**Minimum direct gap, ionisation energy and electron affinity of films with (110) faces that contain tellurium**

Below are minimum direct gap, ionisation energy and electron affinity for 17 films with (110) faces that contain tellurium. All values come from HSE06@PBE calculations run in GPAW. Before these calculations, the structures were relaxed with PBE.

```
crystal         crystal structure                     film  minimum direct gap (eV)  ionisation energy (eV)  electron affinity (eV)
Hg3TeS2(110)                    –    7 Å, S at the surface                      0.8                   6.005                    5.25
Na2Ag4Te3(110)                  –   8 Å, Ag at the surface                      1.1                   5.783                    4.83
Hg3TeSe2(110)                   –   7 Å, Se at the surface                      1.0                   5.800                    4.82
Cd7Te2S5(110)                   –  15 Å, Te at the surface                      1.3                   5.454                    4.13
HfGeTe4(110)               Cmc2_1                    7.7 Å                      1.0                   5.081                    4.10
Zn2TeSe(110)                    –   9 Å, Se at the surface                      2.1                   5.945                    3.87
Si5Te2S8(110)                   –  10 Å, Te at the surface                      2.5                   6.346                    3.85
CdTe(110)             zinc blende                    9.3 Å                      2.0                   5.731                    3.69
AgInTe2(110)                I-42d                    4.6 Å                      2.2                   5.899                    3.69
CsKTe3(110)                Cmc2_1                   13.9 Å                      1.2                   4.779                    3.53
ZrGeTe4(110)               Cmc2_1                    3.8 Å                      2.1                   5.440                    3.45
PbTe(110)               rock salt                    4.6 Å                      1.8                   5.062                    3.43
ZnTe(110)             zinc blende                   13.1 Å                      2.3                   5.685                    3.38
MgZnTe2(110)               Pmc2_1                    7.8 Å                      2.9                   6.045                    3.19
Na2Li4Te3(110)                  –   8 Å, Li at the surface                      3.0                   5.512                    2.71
Na2Te(110)           antifluorite                   10.4 Å                      2.8                   5.191                    2.39
Li2Te(110)           antifluorite                   11.5 Å                      3.4                   5.581                    2.25
```

At 5.25 eV, the electron affinity of Hg3TeS2(110) is the largest in the table. At 2.25 eV, that of Li2Te(110) is the smallest. In general, the minimum direct gap decreases as the electron affinity increases, though not in every case. Si5Te2S8(110) and PbTe(110) go against this. Si5Te2S8(110) has the larger electron affinity (3.85 eV against 3.43 eV), yet its minimum direct gap, 2.5 eV, is larger than that of PbTe(110), 1.8 eV. The 3 crystals that contain sulfur have a mean electron affinity of 4.41 eV, the others one of 3.52 eV.